### Table of crystals that contain silicon with maximum atomic spin moments

I computed maximum atomic spin moments for 16 crystals that contain silicon with PBE, using GPAW. The results are in the table. The geometries come from an earlier PBEsol relaxation. Unlike the other columns, the mean atomic mass needs no calculation. The formula gives it.

```
crystal,structure,max. spin moment of an atom (μB),mean atomic mass (u)
MnCdCu4Si2Se8,Pm,4.1,69
MnSiN2,Pna2_1,3.8,28
TaMnSi2Pb2,C2/m,3.5,118
Sr2Mn2SiGe,Pmm2,3.5,64
La4Mn3FeSi4,Pmm2,1.9,74
Fe3PtSiS2,R-3m,1.8,65
ZrVIrSi2,I-4m2,1.6,78
ZnCrSi,C2,1.0,48
MnSi,P2_13,1.0,42
CoPd4PtSi2Ge,Pm,0.9,90
TiSiSnC,Pmm2,0.6,52
MnFeCo6Si8,R3,0.5,43
YTi2Si2,P-3m1,0.5,48
ZrCoNiSi2,I-4m2,0.4,53
CoSi2,P4/mmm,0.2,38
Ru4SiGe,P-6m2,0.2,84
```

The maximum atomic spin moment does not track the mean atomic mass here, as far as I can see. These results say nothing about whether each crystal can actually be made, and some have never left paper.